Calculated maximum zone-centre phonon frequency without LO shift, minimum optical phonon frequency and volume per atom for crystals of space group I-4m2

The values in the following table are the maximum zone-centre phonon frequency without LO shift, minimum optical phonon frequency and volume per atom of 18 crystals of space group I-4m2. I obtained them from SevenNet-0 calculations carried out in SevenNet 0.13.0.

```
crystal      max. phonon at Γ, no LO shift (cm⁻¹)  min. optical phonon at Γ (cm⁻¹)  volume per atom (Å³)
SiGeO4                                        864                           238.07                   9.8
ZrVNiSi2                                      477                           126.67                  14.8
LaMnCoSi2                                     368                           108.12                  16.7
HfNiIrSi2                                     525                            87.12                  14.7
ZrPtRuSi2                                     495                            78.47                  15.9
Ce2SiSnO8                                     821                            77.26                  14.3
HfNiPtSi2                                     566                            73.94                  14.9
Al3Sb2P                                       357                            58.09                  26.5
GaIn4Bi3As2                                   205                            27.27                  34.1
SnSiO4                                        825                            13.89                  11.6
LiCuAgS2                                      463                           -30.63                  16.5
Ba2MnReSb4                                    174                           -37.47                  30.0
YGeSbTe4                                      148                           -78.23                  32.9
La3Ge2N3O4                                    778                          -102.36                  13.0
HfSiO4                                        757                          -130.80                  11.6
ErNbO4                                        677                          -152.00                  15.0
Sc2GeTe2S2                                    239                          -166.25                  24.9
CsLiAu2Cl6                                    332                          -187.96                  30.6
```

I see a general tendency for the maximum zone-centre phonon frequency without LO shift to be lower in crystals whose volume per atom is larger. The tendency does not hold for Ce2SiSnO8 and HfSiO4: with 14.3 Å³ the volume per atom of Ce2SiSnO8 is larger than the 11.6 Å³ of HfSiO4, while the maximum zone-centre phonon frequency without LO shift of Ce2SiSnO8, 821 cm⁻¹, is higher than that of HfSiO4, 757 cm⁻¹. A mean volume per atom of 29.8 Å³ for the 3 crystals that contain antimony stands against a mean of 17.2 Å³ for all others. A negative entry in the phonon table is not a true negative frequency but an imaginary one, and it tells me that the structure cannot be stable in this form.